## Results for crystals of two elements: mean nearest-neighbour distance and density

Collected below are the mean nearest-neighbour distance and density of 16 crystals of two elements, obtained from SevenNet-l3i5 calculations carried out with SevenNet 0.13.0. Unlike the other columns, the mean atomic mass requires no calculation, since it is fixed by the formula.

\begin{tabular}{lrrr}
\hline
crystal & mean atomic mass (u) & mean nearest-neighbour distance (Å) & density (g/cm³) \\
\hline
W2As3 (C2/m) & 118.5 & 2.54 & 11.04 \\
Bi2Te (P-3m1) & 181.9 & 3.14 & 8.41 \\
NaIn (Fd-3m) & 68.9 & 3.24 & 4.35 \\
GaSb (I-4m2) & 95.7 & 2.88 & 6.58 \\
BaO (NiAs type) & 76.7 & 2.78 & 5.91 \\
CuTe (zinc blende) & 95.6 & 2.54 & 6.31 \\
KBr (CsCl type) & 59.5 & 3.50 & 2.99 \\
Zr5Si3 (P6\_3/mcm) & 67.5 & 2.75 & 5.77 \\
AlCo3 (Cu3Au type) & 50.9 & 2.53 & 7.42 \\
CO2 (fluorite) & 14.7 & 1.93 & 3.31 \\
BaSi2 (CdI2 type) & 64.5 & 2.75 & 4.14 \\
RuRe (CsCl type) & 143.6 & 2.65 & 16.58 \\
Al12Mo (Im-3) & 32.3 & 2.73 & 3.20 \\
TlCl (rock salt) & 119.9 & 3.26 & 5.75 \\
PtSi (zinc blende) & 111.6 & 2.35 & 9.29 \\
LuB6 (Pm-3m) & 34.3 & 1.81 & 5.89 \\
\hline
\end{tabular}

The table shows a general tendency for the density to rise with the mean atomic mass, even if individual crystals depart from it. The tendency is not without exceptions. Thus TlCl has a higher mean atomic mass than AlCo3 (119.9 u against 50.9 u), yet its density is lower: 5.75 g/cm³ compared with 7.42 g/cm³. Heavier atoms would by themselves make TlCl denser than AlCo3. The volume per atom, however, is 34.624 Å³ for TlCl and only 11.404 Å³ for AlCo3, and because density is mass over volume per atom, the larger volume gives TlCl the lower density. The density ranges from 2.99 g/cm³ for KBr to 16.58 g/cm³ for RuRe.